### Table of density of states near the Fermi level and Fermi velocity for crystals that contain scandium

The table below lists the density of states near the Fermi level and Fermi velocity I have calculated so far for 9 crystals that contain scandium, using r2SCAN+rVV10 in VASP 6.6.1. All structures were relaxed beforehand with PBEsol, and I kept them fixed for the calculations reported here. I list the mean atomic mass for reference. It comes from the chemical formula, not from the calculations.

```
crystal	structure	DOS within 0.2 eV of the Fermi level (states/eV per atom)	mean Fermi velocity (×10⁵ m/s)	mean atomic mass (u)
ScB2	P6/mmm	0.274	6.413	22.2
ScGaAs2	R-3m	0.341	5.097	66.1
ScGaSb2	R-3m	0.548	6.356	89.5
ScGaP2	R-3m	0.224	4.965	44.2
LiSc	P4/mmm	1.011	3.214	25.9
ScS	rock salt	0.489	7.839	38.5
ScNbNi2	Pm	0.602	2.274	63.8
ScTe	NiAs type	0.691	3.516	86.3
Sc2PBr	P4/mmm	1.122	2.794	50.2
```

ScS comes out with the highest Fermi velocity in the table, 7.839 ×10⁵ m/s, while the lowest Fermi velocity, 2.274 ×10⁵ m/s, belongs to ScNbNi2. As far as I can see, the density of states near the Fermi level tends to run against the Fermi velocity: where the Fermi velocity is higher, the density of states near the Fermi level is usually lower. The trend does not hold for ScS and ScGaP2. Although the Fermi velocity of ScS is higher (7.839 ×10⁵ m/s compared with 4.965 ×10⁵ m/s), its density of states near the Fermi level of 0.489 states/eV per atom is higher than the 0.224 states/eV per atom of ScGaP2. Replacing one element by the members below it in its group raises the Fermi velocity at every step: ScGaP2 4.965 ×10⁵ m/s, ScGaAs2 5.097 ×10⁵ m/s, ScGaSb2 6.356 ×10⁵ m/s.